We calculate the minimum direct gap and mean nearest-neighbour distance of 9 crystals that contain copper with LDA+U in SIESTA and collect the values in the table below.

```
crystal	minimum direct gap (eV)	mean nearest-neighbour distance (Å)
NaCuO (I4/mmm)	1.7	1.978
AlInCu2Se4 (P-3m1)	0.8	2.356
CuBiO2 (P2_1/m)	1.3	1.919
CuBiO2 (Immm)	0.7	1.915
LiCuO (I4/mmm)	2.2	1.859
BaCu2O2 (I4_1/amd)	1.7	1.975
KCuO (I4/mmm)	1.8	2.079
BaCuSF (P4/nmm)	1.9	2.482
ScGaCu2O4 (P-3m1)	2.2	1.874
```

Across these crystals, the minimum direct gap does not follow the mean nearest-neighbour distance in any clear way. The mean nearest-neighbour distance peaks at 2.482 Å for BaCuSF and bottoms out at 1.859 Å for LiCuO.